## Results for crystals of four elements: calculated mean nearest-neighbour distance and band gap

The 17 crystals of four elements considered here were each calculated with r2SCAN, using VASP 6.6.1, and their mean nearest-neighbour distance and band gap are collected in the table. Whether all of these crystals can actually be made is not shown by calculations of this kind, and some of them exist only on paper.

```
crystal             mean nearest-neighbour distance (Å)  band gap (eV)
Ba2H3NO6 (P-62m)                                  1.369           3.05
LuYAl2O6 (R32)                                    1.951           5.90
Hf2GeSnO8 (Immm)                                  1.970           2.69
ZnCd2WN4 (Pc)                                     1.991           1.80
ScNbPb2O6 (Amm2)                                  2.033           3.15
KScZr2O6 (Amm2)                                   2.096           3.90
Hf2Sn2S5O3 (Cm)                                   2.195           0.83
InBAsP (Pmm2)                                     2.214           0.00
Ba3SrHf2O8 (Amm2)                                 2.226           4.09
ZrVSiC (R3m)                                      2.261           0.00
HfNiRuSi2 (Cccm)                                  2.400           0.00
Al3NiPtRu (C2/m)                                  2.549           0.00
Ag2HgSiTe4 (I-42m)                                2.643           0.19
MgSnTeSe (Ima2)                                   2.768           0.53
InAgAu2Sn4 (P2/m)                                 2.833           0.00
Cs4ZnAsP (R3m)                                    3.048           1.08
PbBiSbTe4 (I-4m2)                                 3.105           0.00
```

In the majority of cases, the crystals of larger band gap are those of smaller mean nearest-neighbour distance. An exception is Cs4ZnAsP. Its band gap (1.08 eV) is larger than that of InBAsP (0.00 eV), yet its mean nearest-neighbour distance, 3.048 Å, is larger than the 2.214 Å of InBAsP. Crystals that contain oxygen, 7 in number, show a mean band gap of 3.37 eV, while the others show 0.36 eV.